### Crystals of the Cu3Au type that contain aluminium: densities of states near the Fermi level

The following densities of states near the Fermi level values were obtained from FLEUR MaX-R8.1 calculations with LDA. The set comprised 11 crystals of the Cu3Au type that contain aluminium. The geometries used were taken from prior relaxations with PBEsol. The mean atomic mass was not a result of the calculations. It followed from the chemical formula.

| crystal | mean atomic mass (u) | DOS within 0.2 eV of the Fermi level (states/eV per atom) |
|---|---|---|
| La3Al | 110.93 | 1.30 |
| AlPd3 | 86.56 | 0.81 |
| Zr3Al | 75.16 | 0.73 |
| Al3Pt | 69.01 | 0.43 |
| HfAl3 | 64.86 | 0.45 |
| Al3Rh | 45.96 | 0.32 |
| ZrAl3 | 43.04 | 0.45 |
| YAl3 | 42.46 | 0.32 |
| TiAl3 | 32.20 | 0.59 |
| ScAl3 | 31.48 | 0.33 |
| Mg3Al | 24.97 | 0.41 |

As a rule, where the mean atomic mass was higher, the density of states near the Fermi level was higher too. The trend did not hold for Al3Pt compared with TiAl3. Although Al3Pt had the higher mean atomic mass (69.01 u versus 32.20 u), its density of states near the Fermi level (0.43 states/eV per atom) was lower than that of TiAl3 (0.59 states/eV per atom).